Results for crystals that contain selenium: band gap, effective electron mass and effective hole mass

The table below lists the band gap, effective electron mass and effective hole mass of 9 crystals that contain selenium, all calculated with LDA in Quantum ESPRESSO. The calculations started from structures already relaxed with PBEsol.

| crystal | structure | band gap (eV) | electron mass (mₑ) | hole mass (mₑ) |
|---|---|---|---|---|
| LiScSeS | P-6m2 | 0.7 | 1.042 | 0.6 |
| MgSe2O5 | C2/c | 3.2 | 1.666 | 1.9 |
| MgHgSe2 | P-4m2 | 0.4 | 0.057 | 0.1 |
| BaSe | rock salt | 1.8 | 0.392 | 0.4 |
| CdSnSe2 | R3m | 0.5 | 0.129 | 0.7 |
| MgCdSe2 | P3m1 | 1.1 | 0.110 | 0.3 |
| NaLaSe2 | R-3m | 2.0 | 0.552 | 1.1 |
| Pb2SeSO6 | Pm | 2.8 | 0.571 | 1.9 |
| Zn2SeS | P-4m2 | 1.4 | 0.120 | 0.3 |

A larger effective electron mass tended to go with a larger effective hole mass in this table. Against this tendency, the effective hole mass of LiScSeS (0.6 mₑ) was smaller than that of NaLaSe2 (1.1 mₑ), even though LiScSeS had the larger effective electron mass (1.042 mₑ against 0.552 mₑ). The effective electron mass ranged from 0.057 mₑ for MgHgSe2 up to 1.666 mₑ for MgSe2O5.